## Sheets that contain sulfur: electron affinity, ionisation energy and effective electron mass

The following table covers 10 sheets that contain sulfur and gives their electron affinity, ionisation energy and effective electron mass as calculated with r2SCAN+rVV10 in VASP 6.6.1. A prior PBE+D3(BJ) relaxation fixes the structures used here.

\begin{tabular}{lrrrr}
\hline
crystal & form & electron affinity (eV) & ionisation energy (eV) & electron mass (mₑ) \\
\hline
Sb2TeSeS & single layer & 4.41 & 5.264 & 0.15 \\
Ga2InSe2S & single layer & 3.86 & 6.189 & 0.22 \\
WS2 & single layer & 3.82 & 5.887 & 0.31 \\
Sn2SeS3 & 2 layers & 5.29 & 6.751 & 0.36 \\
Hf2SeS3 & single layer & 5.12 & 6.271 & 0.41 \\
WSeS & single layer & 3.74 & 5.563 & 0.41 \\
Hf2SnS6 & 2 layers & 5.53 & 6.863 & 0.45 \\
GaS & 4 layers & 3.91 & 5.915 & 0.47 \\
MoSeS & single layer & 3.99 & 5.774 & 0.53 \\
MoS2 & 2 layers & 4.30 & 5.623 & 0.67 \\
\hline
\end{tabular}

The effective electron mass gives no useful indication of the electron affinity here. Crystals that contain selenium, 6 in all, average 0.35 mₑ in effective electron mass, against 0.47 mₑ for the remainder.